# Band gap and effective electron mass of crystals of two elements

For 6 crystals of two elements, the band gap and effective electron mass below were computed with BLYP using Quantum ESPRESSO 7.5. Structures: relaxed with PBEsol before these calculations.

```
crystal           band gap (eV)  electron mass (mₑ)
ZnS (P6_3mc)              2.235               0.180
MgS (P6_3mc)              3.614               0.270
BaTe (rock salt)          1.635               0.372
SiO2 (P3_221)             5.902               0.507
CdS (P6_3mc)              1.104               0.122
GeO2 (P3_221)             3.470               0.415
```

Crystals with a larger band gap mostly have a larger effective electron mass as well. ZnS goes against this: its band gap is larger than that of BaTe (2.235 eV against 1.635 eV), yet its effective electron mass is smaller (0.180 mₑ against 0.372 mₑ). The band gap ranges from 1.104 eV for CdS to 5.902 eV for SiO2.